For each of 8 point defects in crystals that contain arsenic, the substitution energy and density of states near the Fermi level were calculated with PBEsol in GPAW 26.7.0 and entered in the table below.

```
crystal      crystal structure                      defect  substitution energy (eV)  DOS within 0.4 eV of the Fermi level (states/eV per atom)
Re4As6S3                   R3m   V-doped, cell of 26 atoms                     -0.06                                                       0.30
MgCuAs                  P4/nmm  Se-doped, cell of 24 atoms                      0.13                                                       0.14
BaPd2As2                I4/mmm  Pt-doped, cell of 25 atoms                      0.20                                                       0.48
BaCu2AsP                  I4mm  Sb-doped, cell of 25 atoms                      0.35                                                       0.45
AgAsPI                    Pmm2  Si-doped, cell of 32 atoms                      0.46                                                       0.34
AlGaBiAs                   R3m  Pb-doped, cell of 28 atoms                      1.30                                                       0.16
NbVAs2Cl2                 P2/m  Ru-doped, cell of 24 atoms                      1.33                                                       0.47
AlGa5Sb3As3                 R3  Fe-doped, cell of 24 atoms                      1.74                                                       0.25
```

As far as this table goes, the substitution energy does not follow the density of states near the Fermi level in any clear way. The highest substitution energy belongs to Fe-doped AlGa5Sb3As3 (1.74 eV) and the lowest to V-doped Re4As6S3 (-0.06 eV). Defect energies are for neutral defects, with atoms exchanged with the pure elements.